## Shear modulus and volume per atom for crystals that contain magnesium

The table lists the shear modulus and volume per atom of 17 crystals that contain magnesium, calculated with MACE-MPA-0 in MACE 0.3.16.

| crystal | shear modulus (GPa) | volume per atom (Å³) |
|---|---|---|
| MgSnO3 (cubic perovskite) | 81.1 | 13.013 |
| Mg4SiPbO8 (F-43m) | 71.7 | 11.144 |
| Mg2SiGeO6 (C2/m) | 78.3 | 8.925 |
| Li3Mg2 (C2/m) | 13.0 | 20.792 |
| MgHfIn2O6 (P-3m1) | 42.9 | 12.999 |
| Mg5Cd2O7 (R-3m) | 79.3 | 10.748 |
| Mg2ZnCd2O5 (Cm) | 32.0 | 13.956 |
| MgIn2GeO6 (P-6m2) | 47.8 | 12.317 |
| Ca4Mg7Zn (Amm2) | 17.7 | 27.288 |
| Mg4As2S (P4/mmm) | 24.0 | 22.223 |
| MgZn3CoO5 (Imm2) | 62.6 | 10.094 |
| SrMgPt6O8 (Pm-3) | 56.4 | 12.455 |
| Mg6ZnCdS8 (P-1) | 40.1 | 18.049 |
| MgZn4O5 (R3m) | 43.2 | 12.384 |
| Mg2AgPt (P4/mmm) | 33.1 | 17.203 |
| MgZrO3 (R-3) | 68.8 | 12.077 |
| MgCdS2O8 (Amm2) | 29.4 | 12.479 |

The shear modulus is highest for MgSnO3 and lowest for Li3Mg2, with values of 81.1 GPa and 13.0 GPa. Sorting by shear modulus roughly reverses the order by volume per atom: a higher shear modulus mostly goes with a smaller volume per atom. MgSnO3 and MgIn2GeO6 break the pattern. MgSnO3 has the higher shear modulus, 81.1 GPa to 47.8 GPa, but its volume per atom is larger, 13.013 Å³ to 12.317 Å³.